**Results for crystals of space group P3m1: density, lattice parameter a and band gap**

Calculations with revPBE, carried out in VASP, provide the density, lattice parameter a and band gap of the 16 crystals of space group P3m1 listed below.

```
crystal,density (g/cm³),a (Å),band gap (eV)
Zn5CdS6,4.025,3.936,1.571
SiGe,3.725,3.976,0.196
MgZn5S6,3.545,3.914,2.126
SnPb2SeS2,6.679,4.286,0.368
HfMoC,11.047,3.146,0.000
Mg4Te2SeS,3.191,4.415,1.793
Si2Ge,3.265,3.953,0.635
AlGaSbAs,4.417,4.262,0.000
Ge2Sn3Pb,5.679,4.585,0.000
VFeC,6.344,2.907,0.000
Si3Ge,3.027,3.919,0.488
HfAl2W3C2,11.826,3.091,0.000
SiGe2Sn3,4.850,4.388,0.000
TiAl2W3C2,10.392,3.025,0.000
InBP2,4.161,3.681,0.000
Ni2BrN,5.857,3.324,0.000
```

The density ranges from 3.027 g/cm³ for Si3Ge to 11.826 g/cm³ for HfAl2W3C2. The band gap tends to decrease as the density increases. Crystals whose density is higher mostly show a smaller band gap. This does not hold for SnPb2SeS2 and InBP2. The density is 6.679 g/cm³ for SnPb2SeS2 and 4.161 g/cm³ for InBP2, whereas the band gap is 0.368 eV for SnPb2SeS2 and 0.000 eV for InBP2, so that the band gap of SnPb2SeS2 is larger. Averaged over the 4 crystals that contain carbon, the density is 9.902 g/cm³. For the others, the average is 4.368 g/cm³.